**Formation energy, Young's modulus, Poisson's ratio and transverse speed of sound computed for crystals that contain aluminium**

The following table gives calculated values of formation energy, Young's modulus, Poisson's ratio and transverse speed of sound for 19 crystals that contain aluminium. All calculations used MACE-MPA-0 and were run in MACE.

```
crystal       structure  formation energy (eV/atom)  Young's modulus (GPa)  Poisson's ratio  transverse speed of sound (km/s)
Al2Ga2Sb2PN          P2                       -0.22                     52             0.36                               2.0
Sc2AlInN4         P-4m2                       -1.12                    126             0.35                               3.3
Al3As2P          Cmc2_1                       -0.53                     94             0.32                               3.3
Al3SbAs2           P3m1                       -0.35                     77             0.31                               2.8
Al3AsP2              Cc                       -0.59                    111             0.30                               3.9
Mg2AlInP2O10       P2_1                       -2.61                     76             0.30                               3.1
LuYAl2O6           Imm2                       -3.45                    215             0.30                               3.5
Al2GaInO6            Pm                       -2.42                    227             0.29                               4.1
AlGa4InP6            R3                       -0.41                    104             0.29                               3.2
ScAl2GaO6         P-3m1                       -2.97                    249             0.28                               4.8
LaAl3Pd2         P6/mmm                       -0.84                    120             0.28                               2.7
Nb6AlIn            Pm-3                       -0.11                    164             0.28                               2.8
Al2CoRh            Imm2                       -0.83                    269             0.27                               3.9
Al2CoRh          P4/mmm                       -0.83                    272             0.27                               3.9
LuAl2InO6            R3                       -2.92                    223             0.26                               3.6
Ba2NbAlO6         Fm-3m                       -3.03                    234             0.25                               3.9
Ti4AlN5            R-3m                       -1.63                    370             0.24                               5.4
La2YAl3O9        P4/mmm                       -3.42                    306             0.24                               4.5
Eu2Al3In           R-3m                       -0.40                     99             0.14                               2.7
```

The Poisson's ratio ranges from 0.14 for Eu2Al3In to 0.36 for Al2Ga2Sb2PN. A higher Poisson's ratio mostly goes with a lower Young's modulus in this table. An exception: Al2GaInO6 has a higher Poisson's ratio than Eu2Al3In (0.29 and 0.14), but the Young's modulus of Al2GaInO6, 227 GPa, is higher than that of Eu2Al3In, 99 GPa. Of the crystals in the table, 5 contain phosphorus. Their mean Poisson's ratio is 0.31, against 0.27 for the others.